Films that contain selenium: band gap and ionisation energy

For each of 9 films that contain selenium the table gives band gap and ionisation energy from LDA calculations run in GPAW 26.7.0. Relaxation of the structures had been done earlier, with r2SCAN.

| crystal | crystal structure | film | band gap (eV) | ionisation energy (eV) |
|---|---|---|---|---|
| Li2InSbSe4(100) | I-4m2 | 8.4 Å | 0.248 | 4.9 |
| CuBiSeO(100) | P4/nmm | 7.8 Å | 0.435 | 4.5 |
| KHgSe(001) | C2/m | 21.7 Å | 0.728 | 3.6 |
| GeSn2Te2Se(11-20) | P3m1 | 8.5 Å | 0.832 | 4.9 |
| Cd2TeSe(100) | P4/nmm | 8.3 Å | 0.897 | 5.0 |
| Mg2SeS(100) | Pmmn | 7.5 Å | 1.357 | 5.5 |
| MgPbTeSe(11-20) | R3m | 8.5 Å | 1.479 | 5.3 |
| Cs2SeBr6(111) | Fm-3m | 6.2 Å | 2.060 | 6.4 |
| ZnSe(10-10) | P6_3mc | 3.4 Å | 2.137 | 6.0 |

No crystal in the table exceeds ZnSe(10-10) in band gap (2.137 eV), and none falls below Li2InSbSe4(100) (0.248 eV). On the whole, the ionisation energy is higher for crystals whose band gap is larger. The tendency fails for KHgSe(001) compared with Li2InSbSe4(100). Its band gap is larger (0.728 eV against 0.248 eV), but its ionisation energy is lower (3.6 eV against 4.9 eV).